### Transverse speed of sound and longitudinal speed of sound across a set of crystals of space group P4/mmm

Using VASP with r2SCAN, the transverse speed of sound and longitudinal speed of sound were calculated for 10 crystals of space group P4/mmm, and the results are gathered in the table. Note on the columns: the mean atomic mass is derived from the formula, not from the calculations.

| crystal | transverse speed of sound (km/s) | mean atomic mass (u) | longitudinal speed of sound (km/s) |
|---|---|---|---|
| Mg3BN3 | 4.59 | 17.96 | 8.553 |
| Al4Ni3Ag | 3.30 | 48.98 | 6.275 |
| CrIr | 3.49 | 122.11 | 6.130 |
| CaMgSe2 | 3.17 | 55.58 | 5.301 |
| Y2InCu | 2.39 | 89.04 | 4.329 |
| Sn3PbSeS3 | 2.30 | 92.31 | 4.101 |
| CsGeI2F | 1.79 | 95.67 | 3.187 |
| CsGeI2Cl | 1.78 | 98.96 | 3.102 |
| CsGeI2Br | 1.72 | 107.85 | 2.951 |
| CaSnPb2 | 1.51 | 143.30 | 2.892 |

There is a general trend for the transverse speed of sound to be higher where the longitudinal speed of sound is higher. Al4Ni3Ag does not fit this tendency: its longitudinal speed of sound is higher than that of CrIr (6.275 km/s against 6.130 km/s), yet its transverse speed of sound is lower (3.30 km/s against 3.49 km/s). The 3 crystals that contain germanium have a mean transverse speed of sound of 1.76 km/s, compared with 2.96 km/s for the rest. The highest transverse speed of sound in the table belongs to Mg3BN3 (4.59 km/s), and the lowest to CaSnPb2 (1.51 km/s).